Beryllium-doped crystals and their gap between filled and empty levels, change in volume per atom and distance to the site's neighbours

We calculated the gap between filled and empty levels, change in volume per atom and distance to the site's neighbours of 6 beryllium-doped crystals with r2SCAN+D3(BJ)-ATM, using the unnamed plane-wave code. The results are given in the table.

```
crystal	crystal structure	defect	gap between filled and empty levels (eV)	change in volume (%)	mean distance to neighbours (Å)
BSb	zinc blende	Be-doped, cell of 32 atoms	0.00	1.106	2.330
InCuSe2	I-42d	Be-doped, cell of 32 atoms	0.00	-0.238	2.259
LiZrAlPd	F-43m	Be-doped, cell of 32 atoms	0.00	-0.319	2.678
ZnTe	zinc blende	Be-doped, cell of 32 atoms	1.99	-1.412	2.475
ZnS	wurtzite	Be-doped, cell of 36 atoms	2.96	-1.611	2.149
MgSiP2	I-42d	Be-doped, cell of 40 atoms	1.61	-1.936	2.276
```

Crystals with a larger gap between filled and empty levels mostly have a smaller change in volume per atom. Compare Be-doped ZnTe and Be-doped MgSiP2. The gap between filled and empty levels is 1.99 eV for Be-doped ZnTe and 1.61 eV for Be-doped MgSiP2. The change in volume per atom of Be-doped ZnTe, -1.412 %, is nevertheless larger than that of Be-doped MgSiP2, -1.936 %.